## Density, degree of spin polarisation near the Fermi level, mean nearest-neighbour distance and maximum atomic spin moment of crystals of space group F-43m

The following table contains calculated values: the density, degree of spin polarisation near the Fermi level, mean nearest-neighbour distance and maximum atomic spin moment of 11 crystals of space group F-43m, obtained with PBE in VASP 6.6.1.

```
crystal     density (g/cm³)  degree of spin polarisation (%)  mean nearest-neighbour distance (Å)  max. spin moment of an atom (μB)
GdAgHgPt               12.9                              0.4                                3.019                              6.80
AlCoAgIr               11.3                             70.3                                2.645                              1.22
MnGaCuPt               11.2                             24.7                                2.643                              3.62
MnNiPdGe                8.8                             17.2                                2.614                              3.66
CoNi2Sn                 9.4                             58.2                                2.572                              1.01
MnCoNiGe                8.4                             46.1                                2.505                              3.31
CoNi2Ru                 9.6                              8.5                                2.495                              1.82
TiNi4W                 10.4                              5.8                                2.495                              0.48
TaRuGePbO6              8.6                             68.3                                2.160                              0.78
LaTiRuSnO6              6.7                             73.5                                2.126                              0.76
CuSO4                   2.2                             98.4                                1.555                              0.60
```

A tendency can be seen in the table: a larger mean nearest-neighbour distance mostly comes with a larger maximum atomic spin moment. Not every pair follows this pattern. For AlCoAgIr the mean nearest-neighbour distance is 2.645 Å and for MnNiPdGe it is 2.614 Å, so AlCoAgIr has the larger mean nearest-neighbour distance, yet the maximum atomic spin moment of AlCoAgIr, 1.22 μB, is smaller than the 3.66 μB of MnNiPdGe.